Sheets that contain chlorine: energy above the bulk and mean nearest-neighbour distance

The table gives calculated values for 10 sheets that contain chlorine. It shows the energy above the bulk and mean nearest-neighbour distance. We used PBE+D3(BJ) in Quantum ESPRESSO 7.5 for all of them.

```
crystal            form  energy above the bulk (J/m²)  mean nearest-neighbour distance (Å)
CuCl2          4 layers                         0.230                                 2.28
Cd2PCl         2 layers                         0.323                                 2.55
InAgCl4    single layer                         0.199                                 2.56
BiTeCl         3 layers                         0.397                                 2.97
ZnCl2          3 layers                         0.201                                 2.29
CdHgCl4        2 layers                         0.202                                 2.66
In2BrClO2      2 layers                         0.226                                 2.30
CaCdCl4    single layer                         0.190                                 2.68
Ga4N3Cl3   single layer                         0.243                                 1.97
MgZnCl4        4 layers                         0.210                                 2.48
```

We see no clear link between the mean nearest-neighbour distance and the energy above the bulk here. The largest mean nearest-neighbour distance belongs to BiTeCl, with 2.97 Å. The smallest mean nearest-neighbour distance belongs to Ga4N3Cl3, with 1.97 Å. Compare Cd2PCl and InAgCl4. Their mean nearest-neighbour distance is nearly equal, at 2.55 Å and 2.56 Å. Their energy above the bulk differs clearly, at 0.323 J/m² and 0.199 J/m².